## Data on point defects in crystals that contain selenium: change in volume per atom and distance to the site's neighbours

All change in volume per atom and distance to the site's neighbours values for the 14 point defects in crystals that contain selenium below were calculated in MACE at the MACE-MPA-0 level.

```
crystal	crystal structure	defect	change in volume (%)	mean distance to neighbours (Å)
Cu2ZnSnSe4	I-42m	B-doped, cell of 32 atoms	-4.47	2.1512
Zn3Ga2Se6	R3	As-doped, cell of 33 atoms	0.24	2.4355
MgZnSe2	P-4m2	Fe-doped, cell of 32 atoms	-1.23	2.4756
MgSe	wurtzite	S-doped, cell of 36 atoms	-0.74	2.5004
ZnCuAgSnSe4	I-4	Hf-doped, cell of 32 atoms	-0.44	2.5494
CdCu2SnTe2Se2	Fmm2	Zn-doped, cell of 32 atoms	1.15	2.6112
ZnNiSe2	R-3m	Ga-doped, −1.6% biaxial strain in the (0001) plane, cell of 28 atoms	0.29	2.7265
Mg5ZnSe6	P4/mmm	Ga-doped, cell of 48 atoms	0.34	2.7635
Pt3Te4Se2	Cm	8.33% Bi	0.58	2.7937
Pb7Se2S5	P-1	Au-doped, cell of 28 atoms	-0.12	3.0049
PbSe	rock salt	6.25% Ag	-1.99	3.0064
Pb2SeS	P4/nmm	Sb-doped, cell of 32 atoms	1.30	3.1128
Sn4PbSe5	I4/mmm	10% Cl	1.25	3.1330
Sn3Te2Se	P-3m1	Cl-doped, cell of 24 atoms	1.18	3.1386
```

The distance to the site's neighbours is largest for Cl-doped Sn3Te2Se, at 3.1386 Å, and smallest for B-doped Cu2ZnSnSe4, at 2.1512 Å. In general, a larger distance to the site's neighbours goes along with a larger change in volume per atom in this set. This is not without exceptions. PbSe with 6.25% Ag, whose distance to the site's neighbours of 3.0064 Å is larger than that of As-doped Zn3Ga2Se6 (2.4355 Å), has a change in volume per atom of -1.99 %, which is smaller than the 0.24 % of As-doped Zn3Ga2Se6. The 4 crystals that contain lead have a mean distance to the site's neighbours of 3.0643 Å, while the remaining ones average 2.6146 Å.